## Calculated heat capacity at 300 K, Grüneisen parameter and linear thermal expansion coefficient at 300 K of crystals that contain zinc

We look at the heat capacity at 300 K, Grüneisen parameter and linear thermal expansion coefficient at 300 K of 14 crystals that contain zinc. The numbers are calculated, not measured. The method is PET-OMAD-S, and the program is UPET 0.3.1.

| crystal | isobaric heat capacity at 300 K (J/(K·mol of atoms)) | Grüneisen parameter at 300 K | linear thermal expansion at 300 K (×10⁻⁶/K) |
|---|---|---|---|
| ZnSnSb2 (I-42d) | 24.1 | 0.367 | 3.59 |
| Mg3ZnTe4 (P-43m) | 23.7 | 0.490 | 5.33 |
| ZnCd2HgTe4 (P-4m2) | 24.4 | 0.514 | 5.02 |
| ZnCd3Te4 (P-4m2) | 24.4 | 0.585 | 5.75 |
| CdZnS2 (P3m1) | 23.0 | 0.611 | 5.39 |
| Zn3BeTe4 (P-43m) | 23.3 | 0.703 | 6.63 |
| Zn3Te2S (I-4m2) | 23.9 | 1.048 | 9.98 |
| Y3Zn2Tl (P-3m1) | 24.8 | 1.433 | 13.59 |
| Sc2ZnCd (Heusler) | 24.4 | 1.465 | 13.71 |
| ZnSiO3 (R-3) | 17.1 | 1.548 | 8.19 |
| YZn5 (P6/mmm) | 24.7 | 1.973 | 18.29 |
| ZnGeN2 (R-3m) | 20.1 | 2.039 | 11.10 |
| ZnRh (CsCl type) | 24.0 | 2.168 | 11.33 |
| ZnPt3 (Cu3Au type) | 24.6 | 2.300 | 9.90 |

Of all crystals in the table, YZn5 has the largest linear thermal expansion coefficient at 300 K, at 18.29 ×10⁻⁶/K. The smallest linear thermal expansion coefficient at 300 K belongs to ZnSnSb2, at 3.59 ×10⁻⁶/K. The Grüneisen parameter and the linear thermal expansion coefficient at 300 K tend to go together. A larger Grüneisen parameter mostly comes with a larger linear thermal expansion coefficient at 300 K. ZnPt3 and Sc2ZnCd do not fit the tendency. ZnPt3 has a larger Grüneisen parameter (2.300, against 1.465 for Sc2ZnCd). Its linear thermal expansion coefficient at 300 K is smaller all the same (9.90 ×10⁻⁶/K, against 13.71 ×10⁻⁶/K). Among the crystals that contain tellurium, 5 in all, the mean linear thermal expansion coefficient at 300 K is 6.54 ×10⁻⁶/K. Among the remaining ones it is 10.57 ×10⁻⁶/K.